Worked example: density and Fermi velocity of crystals that contain tungsten

The following table collects the density and Fermi velocity for 13 crystals that contain tungsten. Every entry comes from a calculation with optB86b-vdW in VASP 6.6.1.

```
crystal   structure  density (g/cm³)  mean Fermi velocity (×10⁵ m/s)
TiCu2W         Pmm2           10.617                            3.79
NiW          P4/mmm           15.338                            4.21
CoPtW2         Pmm2           18.109                            4.39
WGe2         I4/mmm           11.987                            4.60
AlCoCuW        P4mm           10.855                            3.53
TaW3     Cu3Au type           18.130                            3.48
AlWCN          P3m1            8.267                            3.94
WMoN2          Pmm2           12.574                            5.22
NbW            Cmmm           13.780                            7.53
AlW            Cmme           11.140                            4.76
TiWN2        P4/mmm           10.970                            6.16
CoW2           Fmmm           16.892                            4.66
TaWMo2         P2/m           14.297                            7.47
```

Reading down the density column, TaW3 has the highest value at 18.130 g/cm³, and AlWCN has the lowest at 8.267 g/cm³. There is no obvious tendency linking density and Fermi velocity among these crystals. The 3 crystals that contain aluminium have a mean density of 10.087 g/cm³. For the others, the mean is 14.269 g/cm³.